Ionisation energy and minimum direct gap results for films that contain gallium

For 8 films that contain gallium, the ionisation energy and minimum direct gap were calculated at the PBE+D3(BJ) level in CP2K 2026.2. The results are tabulated below. The structures were not relaxed in these runs. They had been relaxed earlier with PBEsol.

```
crystal,crystal structure,film,ionisation energy (eV),minimum direct gap (eV)
Ga2O3(0001),R-3c,9.0 Å,7.00,2.95
GaInO3(0001),R-3,14.1 Å,6.25,1.78
Ga2InN3(100),Cmc2_1,9.9 Å,6.06,1.30
GaP(110),zinc blende,5.8 Å,5.38,0.85
AlGa2As3(010),Imm2,12.1 Å,5.05,1.32
GaCuSe2(110),I-42d,7.9 Å,5.05,1.19
Ga3In2As4P(100),I-4m2,8.2 Å,4.92,1.08
Ga2InAs3(100),Imm2,6.1 Å,4.90,0.80
```

Crystals with a higher ionisation energy generally had a larger minimum direct gap as well. The trend did not hold for GaP(110) compared with AlGa2As3(010). Although GaP(110) had the higher ionisation energy (5.38 eV versus 5.05 eV), its minimum direct gap (0.85 eV) was smaller than that of AlGa2As3(010) (1.32 eV). Ga2O3(0001) came out with the largest minimum direct gap, 2.95 eV. At the other end, Ga2InAs3(100) gave 0.80 eV.